Here are 18 films that contain cobalt. For each one we give the maximum atomic spin moment and work function, calculated with PBEsol in SIESTA.

| crystal | crystal structure | film | max. spin moment of an atom (μB) | work function (eV) |
|---|---|---|---|---|
| Ti2Co3Pt3(111) | – | 8 Å, Pt at the surface | 1.0 | 5.28 |
| CoNi2(100) | C2/m | 18.0 Å | 1.7 | 5.09 |
| CoNiPt(110) | I4mm | 5.6 Å | 2.0 | 5.07 |
| Ti2Co3Rh3(111) | – | 8 Å, Rh at the surface | 0.5 | 4.90 |
| Co2Ni2PtRu(001) | – | 10 Å, Ru at the surface | 1.7 | 4.71 |
| CoRh(001) | C2/m | 17.3 Å | 1.9 | 4.59 |
| Mn2CoAu(110) | P4/mmm | 8.4 Å | 3.9 | 4.54 |
| MnCo(110) | CsCl type | 9.9 Å | 3.4 | 4.53 |
| FeCoNi(010) | Imm2 | 8.8 Å | 2.9 | 4.47 |
| Mn2CoNiP2(100) | Pmn2_1 | 3.4 Å | 3.2 | 4.41 |
| MnCoSn2(110) | Heusler | 8.9 Å | 3.6 | 4.22 |
| CoAg(11-20) | WC type | 6.7 Å | 1.8 | 4.15 |
| CrCoSi2(001) | P2_1 | 4.5 Å | 2.7 | 3.97 |
| CoNi(001) | Pmmn | 4.3 Å | 1.9 | 3.94 |
| CoNiB(010) | Ima2 | 9.8 Å | 1.4 | 3.88 |
| SrCo2As2(101) | I4/mmm | 7.4 Å | 0.0 | 3.85 |
| ZrCo2Sn(110) | Heusler | 4.4 Å | 0.0 | 3.46 |
| NaCoO2(010) | Pmmn | 8.6 Å | 1.4 | 3.10 |

Knowing the maximum atomic spin moment of a crystal in this table does not tell you much about its work function. The mean work function is 5.02 eV for the 3 crystals that contain platinum. It is 4.21 eV for all the others.